For 14 crystals with the wurtzite structure, we calculated the band gaps with AM05 in Elk, and the results are gathered in the table below. All structures had first been relaxed with PBEsol, and the calculations were then done on those structures. The mean atomic mass is simply worked out from the formula, so it is not a result of the calculations.

| crystal | band gap (eV) | mean atomic mass (u) |
|---|---|---|
| AlSb | 0.995 | 74.4 |
| GaN | 1.980 | 41.9 |
| ZnO | 0.847 | 40.7 |
| SiGe | 0.424 | 50.4 |
| ZnTe | 1.322 | 96.5 |
| BP | 0.861 | 20.9 |
| ZnSe | 1.366 | 72.2 |
| InP | 0.733 | 72.9 |
| InN | 0.000 | 64.4 |
| CdO | 0.000 | 64.2 |
| GaP | 1.351 | 50.3 |
| AlAs | 1.684 | 51.0 |
| AlP | 1.885 | 29.0 |
| CdS | 1.202 | 72.2 |

The series BP 0.861 eV, AlP 1.885 eV, GaP 1.351 eV, InP 0.733 eV changes only one element, taken from successive rows of one group. The band gap goes up at some steps and down at others. If we compare the mean atomic mass with the band gap, no consistent pattern appears for these crystals. Although SiGe and GaP share nearly the same mean atomic mass, 50.4 u and 50.3 u, they differ clearly in band gap, which is 0.424 eV for SiGe and 1.351 eV for GaP. If we separate out the 3 crystals that contain aluminium, their band gap averages 1.521 eV. For the rest, the average is 0.917 eV.